Reflectance at 589 nm, refractive index at 193 nm and band gap of crystals of space group R-3

Here we compare 8 crystals of space group R-3. For each one the table gives the reflectance at 589 nm, refractive index at 193 nm and band gap. The values come from HSE06 calculations in VASP 6.6.1.

| crystal | reflectance at 589 nm (%) | refractive index at 193 nm | band gap (eV) |
|---|---|---|---|
| VAuO3 | 24.8 | 1.89 | 1.6 |
| VCuO3 | 39.3 | 1.58 | 1.7 |
| VAgO3 | 18.4 | 2.10 | 2.9 |
| Ba2BiSbO6 | 13.2 | 1.95 | 2.9 |
| LiVO3 | 15.3 | 1.83 | 4.2 |
| La2AlGaO6 | 11.2 | 2.48 | 5.9 |
| La2ScAlO6 | 11.5 | 2.65 | 6.2 |
| MgSiO3 | 6.1 | 1.77 | 8.2 |

As a rule, a larger band gap comes with a lower reflectance at 589 nm. The rule is a tendency, not a law. An exception is VCuO3 against VAuO3: VCuO3 has the larger band gap of the two (1.7 eV against 1.6 eV), yet its reflectance at 589 nm of 39.3 % is higher than that of VAuO3 (24.8 %). Go down the group in the series VCuO3 1.7 eV, VAgO3 2.9 eV, VAuO3 1.6 eV. The band gap goes up and down.